### Computed values of band gap and net spin moment per atom for crystals of two elements

Calculations with HSE06 in VASP 6.6.1 yield the band gap and net spin moment per atom of 7 crystals of two elements, which the table collects. All structures used here had first been relaxed with r2SCAN+rVV10.

| crystal | structure | band gap (eV) | net moment per atom (μB) |
|---|---|---|---|
| VTe2 | P6_3/mmc | 0.4 | 0.3 |
| VTe2 | P6_3mc | 0.0 | 0.5 |
| NiCl2 | R-3m | 4.0 | 0.7 |
| CoCl2 | R-3m | 4.1 | 1.0 |
| CoCl2 | CdI2 type | 4.1 | 1.0 |
| NiO | rock salt | 3.0 | 1.0 |
| MnTe2 | P6_3mc | 0.0 | 1.1 |

The 3 crystals that contain tellurium have a mean band gap of 0.1 eV, the others one of 3.8 eV. The band gap does not follow the net spin moment per atom in any recognisable way within this table.